**Basal-plane product of resistivity and mean free path, elastic constant C44, volume per atom and elastic constant C11 of crystals that contain gold: calculated values**

The table below lists the basal-plane product of resistivity and mean free path, elastic constant C44, volume per atom and elastic constant C11 of 16 crystals that contain gold. All values were calculated with PBEsol in the unnamed code.

```
crystal    structure  basal-plane product of resistivity and mean free path (×10⁻¹⁶ Ω m²)  C44 (GPa)  volume per atom (Å³)  C11 (GPa)
Cu2AgAu       I4/mmm                                                                 8.26       79.0                14.114     205.72
InAuPd2        P-3m1                                                                 9.86       56.9                16.705     153.95
InAuPdSn        P3m1                                                                 8.18       45.8                20.807     117.98
AlCuAu2        I-4m2                                                                10.74       44.9                14.917     184.28
In2Ni3Au      P6/mmm                                                                11.50       39.6                16.332     204.19
InAgAuPd        P3m1                                                                12.74       39.2                20.029      97.44
CuAuGe2        P-3m1                                                                 8.01       36.8                16.984     134.22
In2Ni2Au        P3m1                                                                 8.46       36.1                16.583     185.97
InCuAu2         P3m1                                                                12.29       35.8                17.004     128.98
InAu2PdSb       P3m1                                                                11.51       34.4                21.165     112.97
SrGa2Au3      P6/mmm                                                                16.83       33.9                20.168     112.39
AgAu2Sn        P-6m2                                                                 9.41       28.2                21.143      88.30
InCuAu2        P-6m2                                                                12.73       26.0                17.029     138.62
CoAuSn4       P4/mmm                                                                15.27       18.8                21.816     125.01
In2Au2Sn       P-3m1                                                                 9.13       10.9                23.194      82.95
NiAuSn4       P4/mmm                                                                10.61        5.4                22.306     108.33
```

- As a rule, though with some deviations, the crystals whose elastic constant C44 is higher are those whose volume per atom is smaller.
- One deviation concerns InAuPdSn and In2Ni2Au. The elastic constant C44 is higher for InAuPdSn, at 45.8 GPa against 36.1 GPa, but the volume per atom of InAuPdSn, 20.807 Å³, is larger than that of In2Ni2Au, 16.583 Å³.
- A further exception is found for InAu2PdSb and InCuAu2 (P-6m2): InAu2PdSb has the higher elastic constant C44 of the two (34.4 GPa against 26.0 GPa), yet its volume per atom of 21.165 Å³ is larger than that of InCuAu2 (P-6m2) (17.029 Å³).